The table lists the shear modulus and lattice parameter a of 11 crystals with the cubic perovskite structure, calculated with PBEsol in the unnamed plane-wave code.

| crystal | shear modulus (GPa) | a (Å) |
|---|---|---|
| KPdF3 | 20 | 4.2259 |
| KZnF3 | 36 | 4.0524 |
| KCdF3 | 22 | 4.3850 |
| BaTiO3 | 117 | 3.9698 |
| KCoF3 | 31 | 4.0312 |
| ScAlO3 | 138 | 3.6085 |
| TiBiO3 | 47 | 3.9203 |
| CaTiO3 | 111 | 3.8410 |
| SrTiO3 | 118 | 3.8911 |
| PaBaO3 | 21 | 4.4405 |
| CaGeO3 | 126 | 3.7382 |

Crystals with a higher shear modulus tend to have a smaller lattice parameter a. KZnF3 deviates from this trend: its shear modulus (36 GPa) exceeds that of KCoF3 (31 GPa), yet its lattice parameter a (4.0524 Å) is larger than that of KCoF3 (4.0312 Å). The shear modulus neither rises nor falls consistently in the series CaTiO3 111 GPa, SrTiO3 118 GPa, BaTiO3 117 GPa. Among the listed crystals, shear modulus is highest for ScAlO3 (138 GPa) and lowest for KPdF3 (20 GPa). The shear modulus averages 27 GPa over the 4 entries that contain potassium and 97 GPa over all other entries.